Computed density, volume per atom and minimum direct gap of selected crystals that contain gallium

This table holds calculated density, volume per atom and minimum direct gap for 10 crystals that contain gallium. The calculations were done in Quantum ESPRESSO at the PBEsol level.

| crystal | structure | density (g/cm³) | volume per atom (Å³) | minimum direct gap (eV) |
|---|---|---|---|---|
| ScAl2GaN4 | I-4 | 4.026 | 11.58 | 3.3 |
| Mg2Ga3InO8 | R-3m | 5.389 | 11.02 | 2.7 |
| ScGa3O6 | P-3m1 | 5.473 | 10.62 | 2.4 |
| Sc2GaN3 | Immm | 5.249 | 10.63 | 1.7 |
| YGa2InN4 | I-4 | 6.015 | 13.78 | 1.6 |
| Al2GaAs3 | P3m1 | 4.223 | 22.83 | 1.1 |
| BaGaSiH | P3m1 | 4.912 | 19.96 | 0.9 |
| Al2GaInSe6 | Pm | 4.589 | 25.78 | 0.8 |
| GaIn2SbP2 | Imm2 | 5.114 | 26.14 | 0.3 |
| Y2Sc5GaN8 | C222 | 5.121 | 11.84 | 0.2 |

No crystal in the table exceeds the minimum direct gap of ScAl2GaN4, which is 3.3 eV, and none falls below that of Y2Sc5GaN8, which is 0.2 eV. Crystals with a larger minimum direct gap mostly have a smaller volume per atom. The tendency does not hold for Al2GaAs3 and Y2Sc5GaN8. With 1.1 eV against 0.2 eV, Al2GaAs3 has the larger minimum direct gap, but with 22.83 Å³ against 11.84 Å³, its volume per atom is larger.